The table lists the density of states near the Fermi level and volume per atom of 11 crystals that contain tin, calculated with PBE in SIESTA.

| crystal | DOS within 0.2 eV of the Fermi level (states/eV per atom) | volume per atom (Å³) |
|---|---|---|
| Si3Ge2SnC2 (Cm) | 0.07 | 17.133 |
| AlSnAsSe (P4/mmm) | 0.25 | 23.520 |
| Ag5PdSn2 (Pmm2) | 0.29 | 18.830 |
| Li4Cd2SnPb (R-3m) | 0.32 | 19.519 |
| Li4In2SnPb (R-3m) | 0.35 | 20.715 |
| CuAuSnBi (Pmm2) | 0.41 | 23.243 |
| NiAg2Sn (Pmmn) | 0.47 | 17.103 |
| CrSnO3 (R3c) | 0.47 | 11.516 |
| NiAuSnBi (P3m1) | 0.53 | 22.015 |
| NiCuSnBi (Pmm2) | 0.55 | 19.735 |
| HfAgSn (half-Heusler) | 0.56 | 25.160 |

The lowest density of states near the Fermi level in the table belonged to Si3Ge2SnC2 (0.07 states/eV per atom), the highest to HfAgSn (0.56 states/eV per atom). The density of states near the Fermi level and the volume per atom did not appear to be related in any clear way here.